**Minimum optical phonon frequency, maximum zone-centre phonon frequency without LO shift and mean nearest-neighbour distance of crystals that contain tantalum**

The table lists minimum optical phonon frequency, maximum zone-centre phonon frequency without LO shift and mean nearest-neighbour distance for 7 crystals that contain tantalum, calculated with SevenNet-l3i5 in SevenNet. Unlike the other columns, the mean atomic mass is fixed by the formula alone.

```
crystal     structure  mean atomic mass (u)  min. optical phonon at Γ (cm⁻¹)  max. phonon at Γ, no LO shift (cm⁻¹)  mean nearest-neighbour distance (Å)
Ta4C5            I4/m                  87.1                           108.45                                   689                                 2.19
LuMg2TaO6      P4/mmm                  50.1                          -292.00                                   820                                 2.12
TaWMo2P4        P-6m2                  85.1                          -140.14                                   461                                 2.36
TaNbP2           Pmmn                  84.0                           -42.90                                   385                                 2.48
TaSi2          I4/mmm                  79.0                           272.31                                   432                                 2.67
Ta2AsP           Imm2                 116.9                           102.95                                   338                                 2.57
HfTi6TaSi8       Pmm2                  54.5                           -63.52                                   354                                 2.62
```

No crystal in the table exceeds TaSi2 in mean nearest-neighbour distance (2.67 Å), and none falls below LuMg2TaO6 (2.12 Å). Sorting by mean nearest-neighbour distance roughly reverses the order by maximum zone-centre phonon frequency without LO shift, with lower maximum zone-centre phonon frequencies without LO shift mostly among crystals of larger mean nearest-neighbour distance. The tendency fails for TaSi2 compared with Ta2AsP. Its mean nearest-neighbour distance is larger (2.67 Å against 2.57 Å), but its maximum zone-centre phonon frequency without LO shift is higher (432 cm⁻¹ against 338 cm⁻¹).

Where a frequency in the table is negative, it is imaginary, and the structure is not stable in this arrangement.